Using SIESTA with LDA, we computed the density of states near the Fermi level, volume per atom and density of 6 crystals of space group P3m1. The table gives the values.

| crystal | DOS within 0.2 eV of the Fermi level (states/eV per atom) | volume per atom (Å³) | density (g/cm³) |
|---|---|---|---|
| Si3Ge2C | 0.13 | 17.121 | 3.90 |
| AlGaBi2 | 0.04 | 31.444 | 6.79 |
| PtMoTeSe3 | 0.57 | 21.170 | 8.57 |
| WSiC2 | 0.33 | 11.363 | 8.62 |
| Ir2TeSe3 | 0.71 | 20.769 | 9.98 |
| InCu2Pd2SnBi2 | 0.35 | 19.892 | 10.35 |

The volume per atom was largest for AlGaBi2 (31.444 Å³) and smallest for WSiC2 (11.363 Å³). We found no clear connection between the volume per atom and the density of these crystals. Density follows from two numbers: the mean atomic mass in u and the volume per atom in Å³. Their quotient times 1.6605 is the density in g/cm³. Volumes from LDA tend to be slightly smaller than measured ones, which makes the densities slightly too high.